**The distance to the site's neighbours and change in volume per atom of point defects in crystals that contain lead**

For 6 point defects in crystals that contain lead, the table gives the distance to the site's neighbours and change in volume per atom. The values come from calculations with PBE+D3(BJ), carried out in the unnamed code.

```
crystal   crystal structure                      defect  mean distance to neighbours (Å)  change in volume (%)
PbI2                 P6_3mc  Bi-doped, cell of 24 atoms                           3.1912                  0.52
CdPbI4                 P3m1  In-doped, cell of 24 atoms                           3.1399                  1.20
SnPb2I6               P-3m1   S-doped, cell of 36 atoms                           2.7808                 −2.24
MnPbI4                 R-3m  Br-doped, cell of 24 atoms                           2.7742                 −0.96
Sn2PbO3              P2_1/m  Bi-doped, cell of 24 atoms                           2.2651                 −2.02
Zn3Pb5O8               P4mm  Ga-doped, cell of 32 atoms                           2.0103                 −2.43
```

As a rule, a larger distance to the site's neighbours goes with a larger change in volume per atom, though the rule need not hold for every pair. Compare Bi-doped PbI2 with In-doped CdPbI4. The distance to the site's neighbours is 3.1912 Å for Bi-doped PbI2 and 3.1399 Å for In-doped CdPbI4. The change in volume per atom, however, is 0.52 % for Bi-doped PbI2 and 1.20 % for In-doped CdPbI4, so it is smaller for Bi-doped PbI2.